Using SIESTA with PBE, I calculated the band gaps of 14 crystals of space group Pm that contain sulfur, and these are the values. The crystal structures had been relaxed with PBEsol before these calculations. Only the mean atomic mass is not a calculated quantity here, since it follows from the formula.

\begin{tabular}{lrr}
\hline
crystal & band gap (eV) & mean atomic mass (u) \\
\hline
Li2H2SO & 3.44 & 11 \\
K2H2SO & 3.27 & 21 \\
Na2H2SO & 3.04 & 16 \\
Pb2SeSO6 & 2.95 & 62 \\
Mg2Zn2Te3S & 0.84 & 74 \\
Cd8Se7S & 0.82 & 93 \\
Ag6MoGeS8 & 0.53 & 67 \\
Ca4ZrHf3S12 & 0.48 & 59 \\
Ca4Zr3HfS12 & 0.45 & 50 \\
ZrCu2PbS4 & 0.27 & 69 \\
CrAg6GeS8 & 0.23 & 64 \\
Zn2Cd2Te3S & 0.22 & 96 \\
Pt4Te2Se3S3 & 0.00 & 114 \\
Zn2Hg2Te3S & 0.00 & 118 \\
\hline
\end{tabular}

Along Li2H2SO 3.44 eV, Na2H2SO 3.04 eV, K2H2SO 3.27 eV, one element goes down a group of the periodic table, and the band gap rises at some steps and falls at others. Most crystals with a higher mean atomic mass have a smaller band gap. Compared with Ca4Zr3HfS12, Mg2Zn2Te3S has a higher mean atomic mass (74 u against 50 u) and still a band gap that is larger (0.84 eV against 0.45 eV). Split by whether they contain oxygen, the crystals give mean band gaps of 3.17 eV (the 4 that do) and 0.38 eV (the rest).